This section reports calculated ionisation energy, band gap and electron affinity for 14 films that contain antimony. All values come from HSEsol calculations carried out in VASP 6.6.1. Structural relaxation was carried out separately, with r2SCAN, before the present calculations were run.

| crystal | crystal structure | film | ionisation energy (eV) | band gap (eV) | electron affinity (eV) |
|---|---|---|---|---|---|
| Hf2InPt2Sb(110) | I-42d | 4.5 Å | 4.21 | 0.3 | 3.93 |
| B3SbAs2(010) | Imm2 | 15.7 Å | 5.19 | 0.6 | 4.58 |
| GaIn2Sb3(010) | Imm2 | 20.3 Å | 4.86 | 0.7 | 4.12 |
| Al4InSb4P(100) | I-4 | 14.4 Å | 5.30 | 0.9 | 4.41 |
| ZnSnSb2(110) | I-42d | 4.4 Å | 5.25 | 1.0 | 4.23 |
| GaIn2SbAs2(010) | Imm2 | 12.9 Å | 4.99 | 1.1 | 3.90 |
| In3SbAsP(010) | Imm2 | 8.9 Å | 5.14 | 1.2 | 3.92 |
| LaZnSbO(100) | P4/nmm | 4.2 Å | 3.95 | 1.2 | 2.71 |
| Al4GaSb5(11-20) | R3m | 8.7 Å | 5.28 | 1.3 | 3.95 |
| AlGaSbAs(11-20) | R3m | 8.3 Å | 5.34 | 1.4 | 3.90 |
| Ga2In2SbAs3(010) | Cm | 8.4 Å | 5.30 | 1.5 | 3.79 |
| InCdSbS(11-20) | R3m | 4.4 Å | 5.82 | 2.6 | 3.23 |
| MgSb2O6(100) | P4_2/mnm | 9.4 Å | 9.49 | 3.4 | 6.13 |
| RbSbF6(11-20) | R-3 | 15.5 Å | 11.49 | 7.5 | 3.97 |

Taken as a whole, the table suggests that a higher ionisation energy usually accompanies a larger band gap. One departure from the trend involves LaZnSbO(100) and B3SbAs2(010). The band gap is 1.2 eV for LaZnSbO(100) and 0.6 eV for B3SbAs2(010), whereas the ionisation energy is 3.95 eV and 5.19 eV respectively, so the ionisation energy of LaZnSbO(100) is lower despite its larger band gap.